Results for crystals of space group Cm: volume per atom, density and Debye temperature

Listed below are the volume per atom, density and Debye temperature of 20 crystals of space group Cm, as calculated with GFN1-xTB using tblite. The mean atomic mass is given for reference and is derived from the chemical formula alone.

| crystal | mean atomic mass (u) | volume per atom (Å³) | density (g/cm³) | elastic Debye temperature (K) |
|---|---|---|---|---|
| Si5SnC6 | 28 | 11.5 | 4.0 | 813.79 |
| B3AsPN | 25 | 10.4 | 4.1 | 808.73 |
| GaB3P2N2 | 24 | 10.7 | 3.7 | 697.23 |
| HfTi5C3N3 | 41 | 9.8 | 7.0 | 641.12 |
| Al5BP6 | 28 | 19.8 | 2.3 | 499.93 |
| Al8GaInP10 | 36 | 22.0 | 2.7 | 427.77 |
| Al5InP6 | 36 | 22.3 | 2.7 | 414.43 |
| ScGa5N6 | 40 | 12.3 | 5.4 | 396.10 |
| Si8Ge3Sn | 47 | 23.2 | 3.3 | 380.50 |
| ScGa4InN6 | 44 | 12.6 | 5.7 | 360.23 |
| Al5GaAs4P2 | 47 | 21.8 | 3.6 | 353.37 |
| Si6Ge5Sn | 54 | 23.6 | 3.8 | 351.25 |
| AlGaIn2P4 | 56 | 23.9 | 3.9 | 330.05 |
| AlGaIn3P5 | 60 | 24.3 | 4.1 | 317.36 |
| Ga4SbAsP2 | 67 | 24.3 | 4.6 | 300.67 |
| Ga4In2As3P3 | 69 | 23.8 | 4.8 | 293.62 |
| SiGe9Sn2 | 77 | 25.2 | 5.0 | 278.94 |
| AlGa4InAs5P | 69 | 23.6 | 4.9 | 278.81 |
| AlGa3SbAs2P | 67 | 24.1 | 4.6 | 277.59 |
| In6SbAs4P | 95 | 28.7 | 5.5 | 173.62 |

In general, a higher Debye temperature is accompanied by a lower mean atomic mass. Counter to this tendency, the mean atomic mass of HfTi5C3N3 (41 u) is higher than that of Al5InP6 (36 u), even though the Debye temperature of HfTi5C3N3 is higher (641.12 K vs 414.43 K). When the crystals are divided according to whether they contain boron, the mean Debye temperature is 668.63 K for the 3 that do and 375.84 K for those that do not. With 813.79 K, Si5SnC6 has the highest Debye temperature of all crystals in the table, whereas the Debye temperature of In6SbAs4P is lowest, at 173.62 K.